Calculated longitudinal speed of sound and density for crystals that contain lithium

Here we have 11 crystals that contain lithium, and for each one the table lists the longitudinal speed of sound and density, which we calculated with MACE-MPA-0 in MACE 0.3.16.

| crystal | longitudinal speed of sound (km/s) | density (g/cm³) |
|---|---|---|
| SrLiNb2O6 (Cmmm) | 7.32 | 4.9 |
| LiCo6B4 (P-6m2) | 7.12 | 6.9 |
| LiInSi2O6 (Pmm2) | 7.06 | 4.3 |
| LiZnN (half-Heusler) | 6.86 | 4.9 |
| LiNbSO (Pmm2) | 5.52 | 3.8 |
| Li2GeSnN2O2 (Pc) | 5.47 | 4.4 |
| Li2MgSnS4 (Pc) | 4.66 | 2.6 |
| Na2LiAgO2 (C2/c) | 4.02 | 3.5 |
| Li2Ga2CdSn (R3m) | 3.44 | 4.9 |
| LiInSe2 (P3m1) | 3.25 | 4.3 |
| Li4AlAgAu2 (R-3m) | 3.12 | 7.6 |

If you try to match density against longitudinal speed of sound, nothing systematic comes out here. For longitudinal speed of sound, the two ends are SrLiNb2O6 at 7.32 km/s and Li4AlAgAu2 at 3.12 km/s.